# Crystals that contain lithium: minimum optical phonon frequency and mean nearest-neighbour distance

This table lists the minimum optical phonon frequency and mean nearest-neighbour distance of 8 crystals that contain lithium. We calculate all values with PBEsol in VASP 6.6.1.

```
crystal            structure  min. optical phonon at Γ (cm⁻¹)  mean nearest-neighbour distance (Å)
NaLiHfMoO6                R3                            119.4                                1.974
SrLiP               P6_3/mmc                             93.8                                2.737
LiCuBr2               Pmn2_1                             37.6                                2.442
NaLiMoSnO6                R3                            -30.7                                1.977
CaLiF3      cubic perovskite                            -73.2                                2.001
Li6PClO5               F-43m                           -101.3                                1.852
KLiBi2O6                 R32                           -179.0                                2.154
LiInC               P6_3/mmc                           -215.8                                2.382
```

NaLiHfMoO6 has the highest minimum optical phonon frequency in the table, at 119.4 cm⁻¹, and LiInC has the lowest, at -215.8 cm⁻¹. We see no clear link between the minimum optical phonon frequency and the mean nearest-neighbour distance across this table.

In the table of phonon frequencies, the minus sign denotes an imaginary frequency. A structure with an imaginary frequency is not stable as it stands.